Band gaps for a set of crystals of space group I-4

Using WC in Quantum ESPRESSO, I worked out the band gaps for 11 crystals of space group I-4, and these calculated values make up the table below. Prior to the calculations reported here, each structure was relaxed with r2SCAN. The column for mean atomic mass follows from the formula alone and did not need any calculation.

```
crystal      mean atomic mass (u)  band gap (eV)
Tl2CuAgTe4                 136.32           0.00
GaIn4As5                    90.36           0.00
In2CuAgTe4                 113.93           0.00
CuAgHgSnSe4                100.83           0.00
BeCdGe2As4                  70.80           0.28
Al2CuAgTe4                  91.97           0.99
MgCdSi2As4                  61.57           1.06
Cd2SiGeP4                   56.18           1.21
MgCdSi2P4                   39.60           1.36
AlGaAg2S4                   55.09           1.40
Zr2HfTiO8                   44.73           3.42
```

For the 4 crystals that contain copper, the average band gap comes to 0.25 eV, against 1.25 eV for the remaining crystals. The data suggest that the band gap tends to decrease as the mean atomic mass increases, even if not every crystal follows this. One exception concerns Al2CuAgTe4 and GaIn4As5. The mean atomic mass is higher for Al2CuAgTe4 (91.97 u) than for GaIn4As5 (90.36 u), while the band gap of Al2CuAgTe4, at 0.99 eV, is larger than that of GaIn4As5, at 0.00 eV.